# Maximum shift of a host atom and outward shift of the neighbours of point defects in crystals that contain vanadium

Here we look at 7 point defects in crystals that contain vanadium. For each one, the maximum shift of a host atom and outward shift of the neighbours were computed with MACE-MPA-0, using MACE, and the results are collected in the table.

```
crystal   crystal structure                                              defect  max. shift of a host atom (Å)  mean outward shift of neighbours (Å)
Hf2TiVO8                 Cm    V-on-Hf antisite (site 2 of 2), cell of 36 atoms                           0.17                                  −0.1
TaVO4                  Cmmm                  V-on-Ta antisite, cell of 24 atoms                           0.10                                   0.1
Ti2VGeO8               Cmm2           O vacancy (site 3 of 4), cell of 23 atoms                           0.41                                   0.2
Sr2VGaO6              Fm-3m                  Ga-on-V antisite, cell of 40 atoms                           0.08                                   0.1
TiVO4                  Cmmm  O vacancy (next to 1 Ti and 2 V), cell of 23 atoms                           0.37                                   0.2
TaV2            cubic Laves                        Ta vacancy, cell of 23 atoms                           0.07                                   0.0
LuVFeO4                 R3m                        Fe vacancy, cell of 27 atoms                           0.23                                   0.2
```

In this table, maximum shift of a host atom and outward shift of the neighbours tend to move in the same direction, with a larger maximum shift of a host atom in most cases pairing with a larger outward shift of the neighbours. The V-on-Hf antisite in Hf2TiVO8 and the Ga-on-V antisite in Sr2VGaO6 run against this tendency. The V-on-Hf antisite in Hf2TiVO8 has the larger maximum shift of a host atom of the two (0.17 Å and 0.08 Å), while its outward shift of the neighbours is smaller (−0.1 Å and 0.1 Å). For maximum shift of a host atom, the table runs from 0.07 Å for the Ta vacancy in TaV2 up to 0.41 Å for the O vacancy in Ti2VGeO8.